**Calculated values of lattice parameter b, density and Young's modulus, crystals of space group P2/m that contain boron**

This table collects calculated lattice parameter b, density and Young's modulus for 6 crystals of space group P2/m that contain boron. The calculations used SevenNet-l3i5 and were carried out in SevenNet 0.13.0.

```
crystal       b (Å)  density (g/cm³)  Young's modulus (GPa)
MnCrB8        2.876              4.4                  330.5
MnWB8         2.979              6.6                  326.9
Cr2FeCoMo2B4  3.140              7.8                  312.2
MnMoB8        2.962              4.9                  310.2
MnCoB8        2.976              4.6                  288.8
MnFeB8        2.951              4.5                  277.9
```

Cr2FeCoMo2B4 shows the largest lattice parameter b in the table (3.140 Å). The smallest lattice parameter b belongs to MnCrB8 (2.876 Å). Crystals with a higher density tend to have a larger lattice parameter b as well, though not without exception. Compare MnMoB8 and MnCoB8: the density is 4.9 g/cm³ for MnMoB8 and 4.6 g/cm³ for MnCoB8, so MnMoB8 has the higher density. Its lattice parameter b is nevertheless smaller, at 2.962 Å against 2.976 Å. Moving down the group in MnCrB8 2.876 Å, MnMoB8 2.962 Å, MnWB8 2.979 Å, the lattice parameter b grows steadily.